We used Quantum ESPRESSO with PBEsol to calculate the minimum direct gap and formation energy of 9 crystals that contain niobium. The table shows what came out. The mean atomic mass column is simply worked out from each formula. It is worth remembering that some of these crystals exist only on paper, and calculations of this kind do not show which ones can be made.

| crystal | structure | mean atomic mass (u) | minimum direct gap (eV) | formation energy (eV/atom) |
|---|---|---|---|---|
| Sc2TaNbO8 | Pnc2 | 41 | 3.1 | -3.15 |
| LaNbO4 | I4_1/a | 49 | 4.3 | -3.21 |
| NbRuP | half-Heusler | 75 | 1.4 | -0.60 |
| RbNbO3 | Amm2 | 45 | 3.0 | -2.56 |
| NbRhSi | half-Heusler | 75 | 0.8 | -0.67 |
| KNaNb2O6 | R3 | 34 | 2.2 | -2.59 |
| Li2Nb2S3O3 | R3 | 34 | 1.0 | -1.67 |
| NbPb2BiO6 | Pmm2 | 81 | 1.6 | -1.65 |
| YNbGe2O8 | I-4 | 38 | 3.0 | -2.43 |

- NbRuP comes out with the highest formation energy in the table, -0.60 eV/atom, while LaNbO4 has the lowest, -3.21 eV/atom.
- When we compare the minimum direct gap with the formation energy, we see that a larger minimum direct gap usually comes with a lower formation energy.
- This does not hold for YNbGe2O8 and KNaNb2O6, though: the minimum direct gap of YNbGe2O8 is larger (3.0 eV compared with 2.2 eV), yet its formation energy is higher than that of KNaNb2O6 (-2.43 eV/atom compared with -2.59 eV/atom).